Volume per atom, formation energy and density of crystals of four elements, computed values

Listed here are 10 crystals of four elements together with their volume per atom, formation energy and density, which were computed with PBE using the unnamed code.

```
crystal             volume per atom (Å³)  formation energy (eV/atom)  density (g/cm³)
Mg6Zn2GaN (P4/mmm)                 20.83                       0.075              2.9
V2RuWO10 (Pmn2_1)                  15.93                      -1.835              4.1
Mg2SiSnO6 (R3)                     10.31                      -2.335              4.7
YTiAl2O6 (P4/mmm)                   9.90                      -2.689              4.8
Cd2Sn2AsP3 (C2)                    26.94                      -0.125              4.9
GaAuGeTe4 (Aem2)                   32.09                      -0.118              6.3
Ba2ZrSnO6 (Fm-3m)                  14.80                      -2.752              6.5
Hg4GeSnSe8 (C2)                    29.17                      -0.253              6.6
V3Ga2Fe3N2 (P-4m2)                 11.43                      -0.423              7.1
LuAgSO (I-4m2)                     17.69                      -1.464              7.8
```

The volume per atom is largest for GaAuGeTe4, at 32.09 Å³, and smallest for YTiAl2O6, at 9.90 Å³. In general, a larger volume per atom goes along with a higher formation energy in this set. The tendency does not hold for every pair. V2RuWO10 has the larger volume per atom (15.93 Å³ against 11.43 Å³ for V3Ga2Fe3N2), yet its formation energy of -1.835 eV/atom is lower than that of V3Ga2Fe3N2, at -0.423 eV/atom. Ba2ZrSnO6 and Mg2SiSnO6 likewise depart from the tendency, since Ba2ZrSnO6 has the larger volume per atom (14.80 Å³ versus 10.31 Å³) while its formation energy of -2.752 eV/atom is lower than the -2.335 eV/atom found for Mg2SiSnO6. Among the 5 crystals that contain oxygen, the volume per atom averages 13.73 Å³, whereas the others give a mean of 24.09 Å³. It should be kept in mind that calculations like these leave open whether all of the crystals can be made, as some exist only on paper.